**Calculated maximum zone-centre phonon frequency without LO shift, density, volume per atom and elastic constant C33 of crystals that contain lanthanum**

We calculate the maximum zone-centre phonon frequency without LO shift, density, volume per atom and elastic constant C33 of 12 crystals that contain lanthanum with PET-OMAD-S in UPET, and the table below gives the results.

<table>
<tr><th>crystal</th><th>structure</th><th>max. phonon at Γ, no LO shift (cm⁻¹)</th><th>density (g/cm³)</th><th>volume per atom (Å³)</th><th>C33 (GPa)</th></tr>
<tr><td>LaMg3Si2</td><td>P6/mmm</td><td>361.4</td><td>3.46</td><td>21.465</td><td>119.2</td></tr>
<tr><td>CsLaAsCl</td><td>R3m</td><td>169.4</td><td>4.62</td><td>34.306</td><td>36.0</td></tr>
<tr><td>RbLaSe2</td><td>R-3m</td><td>139.8</td><td>4.78</td><td>33.172</td><td>60.3</td></tr>
<tr><td>La2Sc2SiSn</td><td>I4mm</td><td>247.4</td><td>5.43</td><td>26.240</td><td>122.8</td></tr>
<tr><td>La6MgAl</td><td>P4/mmm</td><td>177.4</td><td>6.03</td><td>30.477</td><td>50.0</td></tr>
<tr><td>LaZn3Si2</td><td>P6/mmm</td><td>310.3</td><td>6.18</td><td>17.527</td><td>148.2</td></tr>
<tr><td>LiLaAg2</td><td>P4/mmm</td><td>218.9</td><td>6.55</td><td>22.922</td><td>60.1</td></tr>
<tr><td>La2ScGa9</td><td>P-3m1</td><td>237.9</td><td>6.66</td><td>19.752</td><td>122.6</td></tr>
<tr><td>La2ZnNiSe6</td><td>R-3</td><td>229.1</td><td>6.68</td><td>21.765</td><td>72.5</td></tr>
<tr><td>LaRh2Si2</td><td>I4/mmm</td><td>351.2</td><td>7.77</td><td>17.129</td><td>167.4</td></tr>
<tr><td>La2ZnPtGe2</td><td>P-6m2</td><td>215.8</td><td>8.41</td><td>22.488</td><td>88.8</td></tr>
<tr><td>LaZnPt2</td><td>P4/mmm</td><td>157.2</td><td>13.23</td><td>18.646</td><td>223.2</td></tr>
</table>

The elastic constant C33 ranges from 36.0 GPa for CsLaAsCl to 223.2 GPa for LaZnPt2. Crystals with a larger volume per atom mostly have a lower elastic constant C33. The tendency does not hold for La2Sc2SiSn and La2ZnNiSe6. Although La2Sc2SiSn has the larger volume per atom of the two, 26.240 Å³ against 21.765 Å³, its elastic constant C33 of 122.8 GPa is higher than the 72.5 GPa of La2ZnNiSe6. We split the table into the 4 crystals that contain silicon and the others. The mean elastic constant C33 is 139.4 GPa for the first group and 89.2 GPa for the second.